Calculations with FLEUR MaX-R8.1 at the PBEsol level furnish the effective electron mass and band gap of the 7 crystals of space group R32 collected in the following table. All structures had been relaxed beforehand at the PBE level.

| crystal | electron mass (mₑ) | band gap (eV) |
|---|---|---|
| LaScAl2O6 | 2.093 | 3.7 |
| LaLuAl2O6 | 1.632 | 4.8 |
| LaYAl2O6 | 1.297 | 4.5 |
| YAlO3 | 0.459 | 4.0 |
| YInO3 | 0.314 | 2.4 |
| YTlO3 | 0.247 | 1.0 |
| AlInO3 | 0.247 | 2.2 |

The band gap and the effective electron mass broadly rise together: where the one is larger, the other is usually larger as well. The tendency does not hold for LaYAl2O6 and LaScAl2O6. Although the band gap of LaYAl2O6 is larger (4.5 eV as against 3.7 eV), its effective electron mass of 1.297 mₑ is smaller than the 2.093 mₑ of LaScAl2O6. A mean effective electron mass of 1.674 mₑ is found for the 3 crystals that contain lanthanum, and one of 0.317 mₑ for the remaining crystals.